# Computed effective hole mass and band gap for crystals that contain selenium

For this sheet I ran r2SCAN calculations in VASP on 7 crystals that contain selenium. The table gives the resulting effective hole mass and band gap. I took the crystal structures from earlier relaxations with PBE. The column of mean atomic mass needs no calculation, since the formula determines it.

\begin{tabular}{lrrrr}
\hline
crystal & structure & hole mass (mₑ) & mean atomic mass (u) & band gap (eV) \\
\hline
YAgSe2 & P3m1 & 0.5 & 88.7 & 1.23 \\
Mn4TeSe3 & Pmm2 & 0.2 & 73.0 & 0.76 \\
Pb6Se5O & C2/m & 0.2 & 137.8 & 0.67 \\
CdPbSe2 & R3m & 0.8 & 119.4 & 1.21 \\
MgPb4Te2Se3 & R3m & 0.2 & 134.5 & 0.74 \\
CaTiSeO2 & P3m1 & 0.6 & 39.8 & 0.89 \\
GaTlSe2 & I4/mcm & 0.7 & 108.0 & 0.91 \\
\hline
\end{tabular}

- The band gap ranges from 0.67 eV for Pb6Se5O up to 1.23 eV for YAgSe2.
- Crystals with a larger effective hole mass mostly have a larger band gap as well.
- The tendency does not hold for GaTlSe2 and YAgSe2: although the effective hole mass of GaTlSe2 (0.7 mₑ) is larger than that of YAgSe2 (0.5 mₑ), the band gap of GaTlSe2 (0.91 eV) is smaller than that of YAgSe2 (1.23 eV).